Below you will find 11 crystals that contain germanium. Their density and mean nearest-neighbour distance were calculated with r2SCAN+SOC, and the unnamed code was the program used. The column with the mean atomic mass is worked out from the formula and is not an output of the calculations.

| crystal | structure | mean atomic mass (u) | density (g/cm³) | mean nearest-neighbour distance (Å) |
|---|---|---|---|---|
| Na2CdGe | F-43m | 57.8 | 4.6 | 3.01 |
| PtGeTeSe | P4/mmm | 118.6 | 9.2 | 2.76 |
| CdAg2GeTe4 | I-42m | 113.9 | 5.9 | 2.70 |
| W3Ge4 | I4/mmm | 120.3 | 13.2 | 2.65 |
| TiPdGe | half-Heusler | 75.6 | 7.3 | 2.56 |
| WMoSiGe | Pmm2 | 95.1 | 10.3 | 2.53 |
| Ge2Pb3C | P3m1 | 129.8 | 7.9 | 2.52 |
| Re2SiGe | P2_1 | 118.3 | 13.9 | 2.42 |
| GeC | P6_3mc | 42.3 | 5.9 | 1.98 |
| GeB4 | R-3m | 23.2 | 4.0 | 1.85 |
| Ge2BC2 | I4/mmm | 36.0 | 4.9 | 1.65 |

As a general pattern, the density tends to be higher where the mean atomic mass is higher. Some crystals may not follow it. Looking closely, Ge2Pb3C and Re2SiGe do not fit the pattern. The mean atomic mass is 129.8 u for Ge2Pb3C and 118.3 u for Re2SiGe, while the density is 7.9 g/cm³ for Ge2Pb3C and 13.9 g/cm³ for Re2SiGe, so the density of Ge2Pb3C is lower. Although the atoms of Ge2Pb3C are heavier than those of Re2SiGe, they take up more room (27.311 Å³ against 14.138 Å³ per atom). Density is mean atomic mass over volume per atom, and here the larger volume outweighs the larger mass, so Ge2Pb3C is less dense. Compare PtGeTeSe and Re2SiGe: their mean atomic mass is nearly the same (118.6 u and 118.3 u), but their density differs clearly (9.2 g/cm³ and 13.9 g/cm³). One caution: a calculation like this cannot show that all of these crystals can be made, and some of them exist only on paper.